Below are 9 films with (110) faces with their ionisation energy and band gap. Each value was computed in GPAW at the SCAN level. Geometry relaxation was done separately, using r2SCAN.

```
crystal	crystal structure	film	ionisation energy (eV)	band gap (eV)
Li2S(110)	antifluorite	22.1 Å	5.71	3.975
BeS(110)	zinc blende	20.7 Å	6.75	3.350
GeSnSe2(110)	Cmc2_1	12.5 Å	4.91	1.244
AlAs(110)	zinc blende	10.0 Å	5.59	1.123
Al2SbAs(110)	–	9 Å, As at the surface	5.21	1.119
Al2SbP(110)	–	9 Å, P at the surface	5.27	1.032
AlSb(110)	–	9 Å, Sb at the surface	5.11	0.983
GaSb(110)	zinc blende	11.0 Å	4.64	0.496
SnPbTe2(110)	P4/mmm	9.6 Å	4.20	0.361
```

- A larger band gap usually goes with a higher ionisation energy in this table.
- Not all pairs follow the trend. GeSnSe2(110) has a larger band gap than Al2SbP(110) (1.244 eV vs. 1.032 eV). Its ionisation energy is lower, though: 4.91 eV vs. 5.27 eV.
- Of all entries, BeS(110) shows the highest ionisation energy, 6.75 eV. At the other end is SnPbTe2(110), with 4.20 eV.